Calculated formation energy, density and volume per atom for crystals that contain scandium

For 10 crystals that contain scandium I calculated the formation energy, density and volume per atom with LDA, using SIESTA. The results are in the table.

\begin{tabular}{lrrrr}
\hline
crystal & structure & formation energy (eV/atom) & density (g/cm³) & volume per atom (Å³) \\
\hline
Sc2Ga2InN5 & Imm2 & -1.2407 & 6.5 & 10.593 \\
ScCd4 & I4/m & -0.1621 & 8.4 & 19.630 \\
ScNbAs2 & P-6m2 & -1.0097 & 6.6 & 18.230 \\
ScGe2BiTe5 & R3m & -0.4220 & 6.6 & 28.984 \\
CuScO2 & R3m & -2.4071 & 4.9 & 11.885 \\
ScN & P6\_3/mmc & -2.4132 & 3.8 & 12.888 \\
NaScS2 & R-3m & -2.0119 & 2.9 & 18.962 \\
LiSc2Rh & Heusler & -0.5836 & 5.0 & 16.445 \\
NaScZn4As4 & P2/m & -0.4379 & 5.6 & 18.532 \\
Sc4S3N & Pm-3m & -2.1964 & 4.0 & 15.215 \\
\hline
\end{tabular}

ScGe2BiTe5 had the largest volume per atom in the table (28.984 Å³), and Sc2Ga2InN5 had the smallest volume per atom (10.593 Å³). Crystals with a higher formation energy mostly had a larger volume per atom as well. One exception was LiSc2Rh: its formation energy was higher than that of NaScS2 (-0.5836 eV/atom against -2.0119 eV/atom), yet its volume per atom was smaller (16.445 Å³ against 18.962 Å³). I split the table into the 3 crystals that contain nitrogen and the remainder. The mean volume per atom was 12.899 Å³ for the first group and 18.953 Å³ for the second.

Volumes from LDA are usually slightly below measured values, so the densities were probably a bit too high.